Results for crystals of two elements: density, Poisson's ratio and mean nearest-neighbour distance

The table below lists the density, Poisson's ratio and mean nearest-neighbour distance of 10 crystals of two elements, calculated with rev-vdW-DF2 in CP2K.

```
crystal,structure,density (g/cm³),Poisson's ratio,mean nearest-neighbour distance (Å)
ZrO2,CdI2 type,4.7,0.1815,2.1260
NbN,NiAs type,8.1,0.2518,2.2432
Al2Cu,antifluorite,4.0,0.2568,2.5048
TaSe2,CdI2 type,8.4,0.2216,2.6090
RuSb2,Pnnm,8.5,0.2236,2.6689
ZrSe2,CdI2 type,5.4,0.2100,2.7079
HfRu,CsCl type,13.8,0.2862,2.7981
PbSe,C2/m,7.2,0.2689,2.8653
ScZn,CsCl type,4.9,0.2610,2.8862
Ag3Au,Cu3Au type,12.4,0.3717,2.9098
```

The highest Poisson's ratio in the table belongs to Ag3Au (0.3717), the lowest to ZrO2 (0.1815). The table shows a tendency for the Poisson's ratio to be higher in crystals whose mean nearest-neighbour distance is larger. One counterexample is ZrSe2, whose mean nearest-neighbour distance of 2.7079 Å is larger than that of NbN (2.2432 Å). Its Poisson's ratio of 0.2100 is nevertheless lower than the 0.2518 found for NbN. ScZn and Ag3Au have nearly the same mean nearest-neighbour distance, 2.8862 Å and 2.9098 Å, but clearly different values of Poisson's ratio, 0.2610 and 0.3717.